# Calculated change in volume per atom and distance to the site's neighbours of point defects in crystals that contain germanium

Here we collect 10 point defects in crystals that contain germanium. For each one the table gives the change in volume per atom and distance to the site's neighbours, calculated with GFN1-xTB using tblite.

| crystal | crystal structure | defect | change in volume (%) | mean distance to neighbours (Å) |
|---|---|---|---|---|
| SiGe2 | F222 | 12.5% As, −1% biaxial strain in the (110) plane | -0.461 | 2.45 |
| Si3Ge11 | R3m | In-doped, cell of 42 atoms | 0.250 | 2.70 |
| Si2Ge | Cm | C-doped, cell of 36 atoms | -3.757 | 2.05 |
| SiGe5Sn2 | P3m1 | 12.5% In | -0.616 | 2.67 |
| Si4Ge7Sn3 | Cm | 7.14% As | -0.630 | 2.52 |
| SiGe7 | P-43m | P-doped, cell of 64 atoms | -0.084 | 2.51 |
| Ge7Sn | Cm | P-doped, cell of 32 atoms | -0.358 | 2.52 |
| SiGeSn | P3m1 | Bi-doped, cell of 36 atoms | 1.572 | 2.74 |
| Si3Ge | Fmm2 | 8.33% P | -1.345 | 2.44 |
| GeSn | R-3m | 25% P | -2.369 | 2.50 |

Among these crystals, Bi-doped SiGeSn has the largest change in volume per atom (1.572 %) and C-doped Si2Ge the smallest (-3.757 %). On the whole, a larger distance to the site's neighbours goes with a larger change in volume per atom in this table. Expect some exceptions. Not every pair follows this. For SiGe5Sn2 with 12.5% In the distance to the site's neighbours is 2.67 Å and the change in volume per atom is -0.616 %. For P-doped SiGe7 they are 2.51 Å and -0.084 %. So the larger distance to the site's neighbours here comes with the smaller change in volume per atom. Si4Ge7Sn3 with 7.14% As is also an exception when compared with SiGe2 with 12.5% As. Its distance to the site's neighbours is larger, 2.52 Å compared with 2.45 Å, while its change in volume per atom is smaller, -0.630 % compared with -0.461 %.